Band gap and effective hole mass of crystals of space group R3m

Below are the band gap and effective hole mass of 7 crystals of space group R3m. The calculations used BLYP as implemented in SIESTA. All structures had been relaxed beforehand with PBEsol.

| crystal | band gap (eV) | hole mass (mₑ) |
|---|---|---|
| AlB4As4N | 1.14 | 0.325 |
| MgZnAlGa3O8 | 3.32 | 2.563 |
| SiC | 2.26 | 0.649 |
| Ti2NiPtGe2 | 0.85 | 1.014 |
| YSc3In3N7 | 0.89 | 0.437 |
| YSc3Ga3N7 | 0.60 | 0.608 |
| AlB3P2N2 | 1.11 | 0.432 |

The band gap is largest for MgZnAlGa3O8, at 3.32 eV, and smallest for YSc3Ga3N7, at 0.60 eV. Knowing the band gap of a crystal in this table tells little about its effective hole mass. The mean band gap is 0.94 eV among the 4 crystals that contain nitrogen and 2.14 eV among the rest.